Crystals that contain arsenic: band gaps

This entry collects band gaps of 8 crystals that contain arsenic. We calculated everything with PBE+D3, using Quantum ESPRESSO 7.5. The crystal structures were relaxed beforehand with LDA. For the mean atomic mass, the formula is all we need, so it isn't a result of the calculations.

```
crystal,mean atomic mass (u),band gap (eV)
In3AsP2 (P3m1),80.22,0.4
AlIn4SbAsP3 (Pm),77.59,0.0
AlIn4As2P3 (Cm),72.90,0.6
Zn2AsBr (R3m),71.40,0.0
Al3Sb3As5P (P3m1),70.98,0.0
Al3In3As5P (P3m1),69.25,0.7
Al2InAs3 (P3m1),65.59,1.0
Al3Ga3As5P (P3m1),57.97,1.2
```

Mean atomic mass and band gap tend to move in opposite directions here: where the mean atomic mass is higher, the band gap is mostly smaller. Compare In3AsP2 with Zn2AsBr: mean atomic mass is 80.22 u and 71.40 u, band gap is 0.4 eV and 0.0 eV. So In3AsP2 has the higher mean atomic mass but the larger band gap. With PBE+D3, calculated band gaps usually come out smaller than the measured values.